# Table of minimum direct gaps for crystals of space group R3 that contain oxygen

For 6 crystals of space group R3 that contain oxygen, the table reports the minimum direct gaps as calculated with RPBE in Quantum ESPRESSO 7.5. A separate method, PBEsol, supplies the relaxed crystal structures used here. The formula gives the mean atomic mass directly. It is not an outcome of the calculations.

```
crystal,minimum direct gap (eV),mean atomic mass (u)
LiTa2AgO6,2.33,57.3
LiSn2BiO6,2.85,54.9
NaLiTa2O6,3.50,48.8
Li2NbBiO6,1.71,41.2
Li2TaNbO6,3.64,38.4
AlGa3O6,3.71,33.2
```

As a rule, the minimum direct gap is smaller where the mean atomic mass is higher, with some exceptions. LiSn2BiO6 runs against this trend. Its mean atomic mass is higher than that of Li2NbBiO6 (54.9 u against 41.2 u), yet its minimum direct gap is larger (2.85 eV against 1.71 eV). No crystal here exceeds AlGa3O6 in minimum direct gap (3.71 eV), and none falls below Li2NbBiO6 (1.71 eV).